## Formation energy, maximum zone-centre phonon frequency without LO shift and volume per atom of crystals that contain arsenic

Using SevenNet 0.13.0, the formation energy, maximum zone-centre phonon frequency without LO shift and volume per atom of the 10 crystals that contain arsenic collected in this table were computed with SevenNet-0. No calculation is involved in the mean atomic mass, which follows from the composition given by the formula.

```
crystal,structure,formation energy (eV/atom),"max. phonon at Γ, no LO shift (cm⁻¹)",mean atomic mass (u),volume per atom (Å³)
SbAsO4,Pnna,-1.2774,790.1,43,13.15
LuMn2AlAs,I4mm,-0.4831,358.8,77,16.25
ErMn2AlAs,I4mm,-0.4918,339.8,76,16.52
Al3BAs2P2,Pm,-0.3308,607.0,38,19.41
Zn4As2S,P3m1,-0.2338,370.3,63,23.54
Hg2AsF,P3m1,-0.4073,252.6,124,23.82
LuPb2AsS6,P4/mmm,-0.4412,389.0,86,24.53
LuPb2AsSe6,P4/mmm,-0.3978,222.7,114,28.27
In3TlAs4,P3m1,-0.1497,197.4,106,30.45
In8Sb3As2P3,Pm,-0.1513,284.2,95,30.84
```

At the upper end of the range of volume per atom lies In8Sb3As2P3 with 30.84 Å³, and at the lower end SbAsO4 with 13.15 Å³. Crystals with a higher formation energy tend to have a larger volume per atom as well. This does not hold for Al3BAs2P2 compared with LuPb2AsS6. With a higher formation energy, -0.3308 eV/atom versus -0.4412 eV/atom, Al3BAs2P2 nonetheless has a smaller volume per atom, 19.41 Å³ versus 24.53 Å³. The 3 crystals that contain aluminium have a mean volume per atom of 17.39 Å³, compared with 24.94 Å³ for the rest.